Using the unnamed code with PBEsol, we computed minimum optical phonon frequency and Poisson's ratio for 11 crystals of space group P4/nmm that contain nitrogen. The values follow.

| crystal | min. optical phonon at Γ (cm⁻¹) | Poisson's ratio |
|---|---|---|
| TiNbN2 | 117 | 0.26 |
| VWN | 95 | 0.29 |
| TaAlN | 90 | 0.32 |
| Lu2BiN | 47 | 0.36 |
| LaMgBN | 98 | 0.26 |
| TaVN | 109 | 0.27 |
| TiWN | 58 | 0.32 |
| TiMo2N | 102 | 0.29 |
| NbRuN | 97 | 0.28 |
| ZrHfN2 | 116 | 0.25 |
| HfNbN | 121 | 0.28 |

Values of minimum optical phonon frequency run from 47 cm⁻¹ (Lu2BiN) up to 121 cm⁻¹ (HfNbN). Where the minimum optical phonon frequency is higher, the Poisson's ratio is usually lower. This does not hold for HfNbN and LaMgBN. Although HfNbN has the higher minimum optical phonon frequency (121 cm⁻¹ against 98 cm⁻¹), its Poisson's ratio of 0.28 is higher than the 0.26 of LaMgBN.